Calculated maximum atomic spin moments for crystals of space group P3m1

For 9 crystals of space group P3m1, the maximum atomic spin moments were calculated with PBE using CP2K. The results are collected in the following table. Prior to these calculations, the structures had been relaxed with PBEsol. The mean atomic mass is obtained from the formula of each compound and is therefore not an outcome of the calculations.

```
crystal    mean atomic mass (u)  max. spin moment of an atom (μB)
MnZnCd2O4                    51                              4.63
MnCrBiP                      87                              3.06
MnPdBiSb                    123                              3.92
V6Ge7Pb2C                    78                              0.00
MnHgSeS                      92                              4.71
Ta2NbCrN4                    70                              0.06
CeLuO3                       73                              0.00
MnCrSbP                      65                              2.89
MnCrAsP                      53                              2.48
```

- The maximum atomic spin moment increases monotonically in the series MnCrAsP 2.48 μB, MnCrSbP 2.89 μB, MnCrBiP 3.06 μB, where only one element changes, moving down a group.
- Knowledge of the maximum atomic spin moment of a crystal in this table gives little indication of its mean atomic mass.
- For the rest of the table the mean maximum atomic spin moment is 0.02 μB, whereas for the 6 crystals that contain manganese it is 3.62 μB.
- The crystals MnZnCd2O4 and MnHgSeS have nearly the same maximum atomic spin moment (4.63 μB and 4.71 μB) but clearly different values of mean atomic mass (51 u and 92 u).